# Table of volume per atom and formation energy for crystals that contain iron

Included here are 12 crystals that contain iron, each with its volume per atom and formation energy. The calculations were carried out in UPET at the PET-OMat-S level. Whether each of these crystals can be made is not shown by the calculations, and some of them exist only on paper.

| crystal | structure | volume per atom (Å³) | formation energy (eV/atom) |
|---|---|---|---|
| Fe2Pd3Pt3 | P4mm | 14.8 | -0.164 |
| AlFe6BiN2 | Fm-3m | 11.8 | 0.016 |
| Li2FeP2S6 | P312 | 19.0 | -0.586 |
| Fe2Co5Ni2Si | P4/mmm | 11.0 | -0.086 |
| AlFe3Si | Pm-3m | 14.4 | 0.466 |
| Fe2Ru | Fmmm | 12.7 | 0.171 |
| Fe3CoB4 | C222_1 | 7.9 | -0.361 |
| Fe3Ni2Pt | P4/mmm | 12.2 | -0.089 |
| Mn2Fe3Ni3 | Pmm2 | 11.1 | 0.018 |
| Mn6FeNi | Pm-3 | 10.8 | 0.013 |
| ZnCdFeNi | Pmm2 | 14.4 | 0.158 |
| Fe3Ni2Pt | P3m1 | 12.3 | -0.042 |

Li2FeP2S6 has the largest volume per atom of all entries, at 19.0 Å³. At the other end is Fe3CoB4, with 7.9 Å³. Within this table, formation energy and volume per atom show no clear relationship.